### Table of elastic constant C12 and formation energy for crystals of three elements

The following table gives elastic constant C12 and formation energy for 10 crystals of three elements. The values were obtained with r2SCAN, as implemented in the unnamed code.

| crystal | structure | C12 (GPa) | formation energy (eV/atom) |
|---|---|---|---|
| Ti3Co4Pt | R-3m | 178.49 | -0.365 |
| TiTaW2 | P4mm | 172.39 | -0.001 |
| NbRuSi | half-Heusler | 167.83 | -0.383 |
| ZrCo2Si2 | I4/mmm | 128.60 | -0.761 |
| LiPd2Sn | Heusler | 115.04 | -0.647 |
| ZrWN | P3m1 | 107.33 | -0.692 |
| SrCuN | P6_3/mmc | 84.82 | -0.160 |
| GaAlAs2 | P4/mmm | 83.45 | -0.150 |
| YSc3N | Pm-3m | 79.94 | -0.571 |
| SrMg2Si2 | P-3m1 | 43.44 | -0.098 |

A plot of the formation energy against the elastic constant C12 would show no clear trend for this set. Ti3Co4Pt shows the highest elastic constant C12 in the table, 178.49 GPa, while SrMg2Si2 shows the lowest, 43.44 GPa.